## Computed band gap and surface energy for films that contain selenium

We computed the band gap and surface energy of 10 films that contain selenium at the LDA level in VASP, and the table gathers the values.

```json
[
  {"crystal": "GeSe2(010)", "crystal structure": "Fdd2", "film": "21.3 Å", "band gap (eV)": 1.37, "surface energy (J/m²)": 0.36},
  {"crystal": "Pt2TeSeS2(010)", "crystal structure": "Cm", "film": "5.6 Å", "band gap (eV)": 0.00, "surface energy (J/m²)": 1.12},
  {"crystal": "Pb3SeS2(11-20)", "crystal structure": "P-3m1", "film": "4.2 Å", "band gap (eV)": 1.54, "surface energy (J/m²)": 0.35},
  {"crystal": "MnSe(001)", "crystal structure": "rock salt", "film": "10.2 Å", "band gap (eV)": 0.00, "surface energy (J/m²)": 0.47},
  {"crystal": "LaSe(110)", "crystal structure": "rock salt", "film": "8.5 Å", "band gap (eV)": 0.00, "surface energy (J/m²)": 1.11},
  {"crystal": "Pb2TeSe(11-20)", "crystal structure": "R-3m", "film": "4.4 Å", "band gap (eV)": 1.17, "surface energy (J/m²)": 0.34},
  {"crystal": "PdSe2(100)", "crystal structure": "Pa-3", "film": "6.2 Å", "band gap (eV)": 0.00, "surface energy (J/m²)": 0.43},
  {"crystal": "TaPbSe2(11-20)", "crystal structure": "P-6m2", "film": "8.5 Å", "band gap (eV)": 0.00, "surface energy (J/m²)": 1.09},
  {"crystal": "PbSe(110)", "crystal structure": "rock salt", "film": "10.7 Å", "band gap (eV)": 0.00, "surface energy (J/m²)": 0.58},
  {"crystal": "TlSe(101)", "crystal structure": "I4/mcm", "film": "10.3 Å", "band gap (eV)": 0.51, "surface energy (J/m²)": 0.44}
]
```

Of all the entries, Pt2TeSeS2(010) reaches the highest surface energy (1.12 J/m²), while Pb2TeSe(11-20) has the lowest surface energy (0.34 J/m²). The band gap and the surface energy largely run against each other here: a larger band gap usually comes with a lower surface energy. One departure concerns GeSe2(010) and Pb2TeSe(11-20). With 1.37 eV, GeSe2(010) has a larger band gap than Pb2TeSe(11-20) with 1.17 eV, but its surface energy is higher: 0.36 J/m² compared with 0.34 J/m².